Results for crystals of three elements: density and bulk modulus

Calculations with rev-vdW-DF2, carried out in VASP 6.6.1, provided the density and bulk modulus of the 13 crystals of three elements given in the table. Mean atomic masses were obtained from the chemical formulas rather than from the calculations.

| crystal | mean atomic mass (u) | density (g/cm³) | bulk modulus (GPa) |
|---|---|---|---|
| Mg3H4O5 (P-3m1) | 13 | 2.603 | 59.5 |
| GeSnO2 (P4mm) | 56 | 5.790 | 43.7 |
| NaAlSi (P4/nmm) | 26 | 2.094 | 42.5 |
| PdSeS (Pca2_1) | 72 | 5.957 | 41.8 |
| TiSeS (P-3m1) | 53 | 4.403 | 39.7 |
| Si3GeS8 (I-42m) | 34 | 2.707 | 35.1 |
| SiGeS4 (I4_1/a) | 38 | 2.947 | 34.1 |
| GeSnS2 (Pmc2_1) | 64 | 4.682 | 33.5 |
| SnSeS (P3m1) | 77 | 5.162 | 33.1 |
| GaInS2 (C2/m) | 62 | 4.268 | 30.1 |
| Ge2SeS (Pmn2_1) | 64 | 4.797 | 29.0 |
| Mg3I5Cl (P31m) | 83 | 4.197 | 17.4 |
| Sb2Te3Se2 (Cm) | 112 | 5.653 | 14.0 |

Where the bulk modulus is higher, the mean atomic mass is mostly lower. Counter to this tendency, the mean atomic mass of GeSnO2 (56 u) is higher than that of Si3GeS8 (34 u), even though the bulk modulus of GeSnO2 is higher (43.7 GPa vs 35.1 GPa). NaAlSi and PdSeS have nearly the same bulk modulus (42.5 GPa and 41.8 GPa), but their mean atomic masses differ clearly (26 u and 72 u). Of the crystals listed, Mg3H4O5 has the highest bulk modulus (59.5 GPa) and Sb2Te3Se2 the lowest bulk modulus (14.0 GPa).